**Films that contain antimony: calculated minimum direct gap and electron affinity**

We calculate the minimum direct gap and electron affinity of 8 films that contain antimony with revPBE, using SIESTA, and collect the results in the table below. A separate PBE relaxation fixed the crystal structures before this step.

| crystal | crystal structure | film | minimum direct gap (eV) | electron affinity (eV) |
|---|---|---|---|---|
| AlGaIn2Sb4(11-20) | R3m | 9.1 Å | 0.998 | 3.542 |
| Al4InSb5(11-20) | R3m | 8.9 Å | 1.285 | 3.723 |
| AlGa2Sb2As(11-20) | P3m1 | 6.5 Å | 0.466 | 4.401 |
| Ga2SbAs(11-20) | R3m | 8.5 Å | 1.014 | 3.620 |
| Ga3Sb2As(11-20) | P3m1 | 4.3 Å | 1.570 | 3.517 |
| Ga5Sb4As(100) | I-4m2 | 8.7 Å | 0.570 | 3.813 |
| Al4SbAsP2(11-20) | R3m | 10.1 Å | 0.859 | 4.275 |
| BaCd2BiSb(11-20) | P3m1 | 4.9 Å | 1.356 | 2.515 |

The electron affinity ranges from 2.515 eV for BaCd2BiSb(11-20) up to 4.401 eV for AlGa2Sb2As(11-20). Sort the table by minimum direct gap, and the electron affinity mostly decreases along it. Al4InSb5(11-20) and AlGaIn2Sb4(11-20) go against the tendency. The minimum direct gap of Al4InSb5(11-20) is larger (1.285 eV, compared with 0.998 eV), and still its electron affinity is larger: 3.723 eV compared with 3.542 eV. The 5 crystals that contain arsenic have a mean electron affinity of 3.925 eV. The others average 3.260 eV.